# Computed transverse speed of sound, Poisson's ratio, formation energy and shear modulus: crystals of space group P2

Listed below are 19 crystals of space group P2 together with their transverse speed of sound, Poisson's ratio, formation energy and shear modulus. All values were calculated with PBEsol using the unnamed code. Not all of these crystals are necessarily possible to make. Calculations of this kind cannot show this, and some of the crystals exist only on paper.

```
crystal     transverse speed of sound (km/s)  Poisson's ratio  formation energy (eV/atom)  shear modulus (GPa)
Ta3Mo3C5N                               4.20           0.2489                       -0.39                  208
TiNbWSi6                                4.80           0.1852                       -0.59                  152
Si3SnO8                                 5.36           0.2655                       -2.40                  151
ZrTaMoSi6                               4.54           0.1923                       -0.59                  141
ZrTaNbSi6                               4.58           0.1862                       -0.64                  139
ZrTaVSi6                                4.60           0.1902                       -0.57                  134
ZrTiWSi6                                4.60           0.1915                       -0.57                  134
ZrTiTaSi6                               4.61           0.1856                       -0.62                  130
SiSn3O8                                 3.81           0.3016                       -1.92                   95
MgTa2SiO8                               3.59           0.2993                       -2.85                   95
TaNbGa2O8                               3.45           0.3224                       -2.45                   84
MgTiTa2O8                               3.37           0.3060                       -2.97                   81
MgHfTa2O8                               3.00           0.3096                       -3.08                   75
Sc2TaNbO8                               3.44           0.3275                       -3.21                   70
MgZrTa2O8                               3.09           0.3163                       -3.07                   69
LuTa2InO8                               2.68           0.3268                       -2.84                   64
TaNbBi2O8                               2.55           0.3109                       -2.23                   56
Zn6TeSe3S2                              2.48           0.2931                       -0.50                   35
Zn2TeSe                                 2.21           0.2897                       -0.38                   30
```

Among the listed crystals, the formation energy is highest for Zn2TeSe, at -0.38 eV/atom, and lowest for Sc2TaNbO8, at -3.21 eV/atom. In general, the formation energy is lower where the Poisson's ratio is higher. Zn2TeSe and ZrTiTaSi6 go against this. Although the Poisson's ratio of Zn2TeSe (0.2897) is higher than that of ZrTiTaSi6 (0.1856), a higher formation energy is obtained for Zn2TeSe: -0.38 eV/atom against -0.62 eV/atom. A mean formation energy of -2.70 eV/atom is found for the 10 crystals that contain oxygen, compared with -0.54 eV/atom for the rest.